Let's start with the table. It holds the maximum shift of a host atom and defect formation energy of 7 sulfur interstitials in crystals that contain sulfur, all computed with PET-MAD-S 1.6 in UPET.

```
crystal	crystal structure	defect	max. shift of a host atom (Å)	defect formation energy (eV)
NbSF2	P4/mmm	S interstitial, cell of 33 atoms	0.71	-1.17
LiSbS3	R3c	S interstitial, cell of 31 atoms	0.55	-0.12
WSn3S8	R-3m	S interstitial, cell of 25 atoms	1.05	1.20
KCu4S3	P4/mmm	S interstitial, cell of 33 atoms	0.97	1.24
CdZnS2	P6_3mc	S interstitial, cell of 33 atoms	1.17	1.49
SrS2	I4/mcm	S interstitial, cell of 25 atoms	0.82	1.59
ZrSiS	P4/nmm	S interstitial, −2.4% biaxial strain in the (001) plane, cell of 25 atoms	1.64	4.82
```

As a rough pattern, crystals with a higher defect formation energy also tend to have a larger maximum shift of a host atom, though not every pair follows it. Not every pair fits. For the S interstitial in SrS2 the defect formation energy is 1.59 eV and for the S interstitial in WSn3S8 it is 1.20 eV, so the S interstitial in SrS2 is ahead there. Its maximum shift of a host atom, however, is smaller: 0.82 Å for the S interstitial in SrS2, 1.05 Å for the S interstitial in WSn3S8. The defect formation energy spans from -1.17 eV for the S interstitial in NbSF2 up to 4.82 eV for the S interstitial in ZrSiS. We treat the defects as neutral, and the energies refer to exchanging atoms with the pure elements.